The table below lists band gap and volume per atom for 11 crystals of two elements, calculated with PBEsol+SOC in the unnamed code.

```json
[
  {"crystal": "KBr", "structure": "rock salt", "band gap (eV)": 4.1, "volume per atom (Å³)": 35.1},
  {"crystal": "InTe", "structure": "rock salt", "band gap (eV)": 0.0, "volume per atom (Å³)": 29.2},
  {"crystal": "GaSb", "structure": "zinc blende", "band gap (eV)": 0.0, "volume per atom (Å³)": 28.6},
  {"crystal": "Bi2Se3", "structure": "R-3m", "band gap (eV)": 0.3, "volume per atom (Å³)": 28.4},
  {"crystal": "YTe", "structure": "rock salt", "band gap (eV)": 0.0, "volume per atom (Å³)": 28.1},
  {"crystal": "CdS", "structure": "zinc blende", "band gap (eV)": 1.0, "volume per atom (Å³)": 24.7},
  {"crystal": "GaAs", "structure": "zinc blende", "band gap (eV)": 0.3, "volume per atom (Å³)": 22.6},
  {"crystal": "MgSe", "structure": "rock salt", "band gap (eV)": 1.6, "volume per atom (Å³)": 20.2},
  {"crystal": "Li2Se", "structure": "antifluorite", "band gap (eV)": 2.7, "volume per atom (Å³)": 17.5},
  {"crystal": "Ir2P", "structure": "antifluorite", "band gap (eV)": 0.0, "volume per atom (Å³)": 14.1},
  {"crystal": "CdF2", "structure": "fluorite", "band gap (eV)": 3.0, "volume per atom (Å³)": 13.0}
]
```

In this set, band gap does not follow volume per atom in any clear way. Of all entries, KBr has the largest volume per atom, at 35.1 Å³. CdF2 has the smallest, at 13.0 Å³.